**Table of effective electron mass and density for crystals that contain sulfur**

Below are the effective electron mass and density of 10 crystals that contain sulfur. These were computed, not measured. We used MS2 as run in GPAW. Whether each crystal can be made was not settled by these calculations. Some are paper crystals only.

| crystal | electron mass (mₑ) | density (g/cm³) |
|---|---|---|
| ZnCdSeS (R3m) | 0.13 | 5.021 |
| Zn4TeSeS2 (Cm) | 0.16 | 4.953 |
| BeCdSeS (R3m) | 0.21 | 4.620 |
| Ga4SeC2S (I-4) | 0.26 | 5.124 |
| GaCuS2 (P6_3/mmc) | 0.30 | 4.244 |
| Al4SeC2S (I-4) | 0.32 | 3.190 |
| MgS (rock salt) | 0.35 | 2.681 |
| Rb2S (antifluorite) | 0.37 | 2.894 |
| Cs2AlGaS4 (C2) | 0.43 | 3.237 |
| Li2ScAsS4 (C2/m) | 1.02 | 3.064 |

The highest density belonged to Ga4SeC2S. It came to 5.124 g/cm³. The lowest belonged to MgS, at 2.681 g/cm³. Effective electron mass and density tended to move in opposite directions. A larger effective electron mass usually came with a lower density. Ga4SeC2S went against this. Its effective electron mass was larger than that of Zn4TeSeS2 (0.26 mₑ against 0.16 mₑ). Yet its density was higher: 5.124 g/cm³ against 4.953 g/cm³. The same happened with Cs2AlGaS4 and MgS. Cs2AlGaS4 had a larger effective electron mass (0.43 mₑ for Cs2AlGaS4, 0.35 mₑ for MgS). But its density was higher, at 3.237 g/cm³ compared with 2.681 g/cm³. The mean density was 4.582 g/cm³ for the 5 crystals that contain selenium. It was 3.224 g/cm³ for all other crystals.